### Crystals of space group R-3m that contain boron: heat capacity at 300 K, formation energy and linear thermal expansion coefficient at 300 K

Quantum ESPRESSO was used with PBEsol to calculate heat capacity at 300 K, formation energy and linear thermal expansion coefficient at 300 K. The calculations cover 8 crystals of space group R-3m that contain boron. The table below gives the results.

```
crystal  isobaric heat capacity at 300 K (J/(K·mol of atoms))  formation energy (eV/atom)  linear thermal expansion at 300 K (×10⁻⁶/K)
TaMo2B6                                                    17                       -0.48                                            6
Ta2NbB6                                                    17                       -0.74                                            6
Ta2VB6                                                     16                       -0.73                                            6
TiMo2B6                                                    16                       -0.63                                            6
Ta2AlB6                                                    16                       -0.50                                            7
V2MoB6                                                     16                       -0.64                                            6
Ti2TaB6                                                    15                       -1.03                                            5
Ti2AlB6                                                    15                       -0.75                                            6
```

The formation energy and the linear thermal expansion coefficient at 300 K mostly rise together. Where the formation energy is higher, the linear thermal expansion coefficient at 300 K is usually larger too. The tendency does not hold for every pair. For TaMo2B6, the formation energy is higher than for Ta2AlB6 (-0.48 eV/atom and -0.50 eV/atom), but the linear thermal expansion coefficient at 300 K is smaller (6 ×10⁻⁶/K and 7 ×10⁻⁶/K). Of the crystals in the table, 3 contain titanium. Their mean formation energy is -0.80 eV/atom. For the rest the mean is -0.62 eV/atom. Of all crystals in the table, TaMo2B6 has the highest formation energy, with -0.48 eV/atom. Ti2TaB6 has the lowest, with -1.03 eV/atom.